The table lists Poisson's ratio and shear modulus for 7 crystals that contain nickel. We compute all values with PBEsol in the unnamed plane-wave code.

```
crystal,structure,Poisson's ratio,shear modulus (GPa)
Al4Ni3Ru,Im-3m,0.3133,79
Al6Ni3PtRu2,P4/mmm,0.2986,88
InNiAu2,I-4m2,0.4162,28
Ga2CoNi,P4mm,0.3627,57
SrNiO3,P6_3mc,0.3614,25
FeNi,P4/mmm,0.2825,103
Ti6Co2NiW3,Cmmm,0.3480,65
```

For the shear modulus, FeNi leads the table with 103 GPa, and SrNiO3 comes last with 25 GPa. We see a general tendency for a higher shear modulus to go with a lower Poisson's ratio. InNiAu2 and SrNiO3 do not fit the tendency. With the higher shear modulus (28 GPa against 25 GPa), InNiAu2 still has the higher Poisson's ratio (0.4162 against 0.3614).